Mean nearest-neighbour distance and band gap calculated for crystals of space group R-3m that contain oxygen

For 6 crystals of space group R-3m that contain oxygen, we calculated the mean nearest-neighbour distance and band gap with vdW-DF-cx, using SIESTA 5.4.2. The results are collected in the table below. The mean atomic mass in the table is not a result of the calculations but follows directly from the formula.

| crystal | mean nearest-neighbour distance (Å) | band gap (eV) | mean atomic mass (u) |
|---|---|---|---|
| InCuO2 | 1.933 | 0.245 | 52.59 |
| GaCuO2 | 1.897 | 0.832 | 41.32 |
| LiCoO2 | 1.965 | 0.895 | 24.47 |
| Li2Co3SbO8 | 1.939 | 0.694 | 31.46 |
| AlCuO2 | 1.881 | 1.887 | 30.63 |
| CuRhO2 | 1.896 | 0.679 | 49.61 |

- The values of the band gap span a range between InCuO2, at 0.245 eV, and AlCuO2, at 1.887 eV.
- A higher mean atomic mass is mostly accompanied by a smaller band gap in this set, though not in every case.
- GaCuO2 runs against this trend. Its mean atomic mass is higher than that of Li2Co3SbO8 (41.32 u against 31.46 u), yet its band gap is larger (0.832 eV against 0.694 eV).
- The band gap falls steadily through the series AlCuO2 1.887 eV, GaCuO2 0.832 eV, InCuO2 0.245 eV, in which one element moves down its group.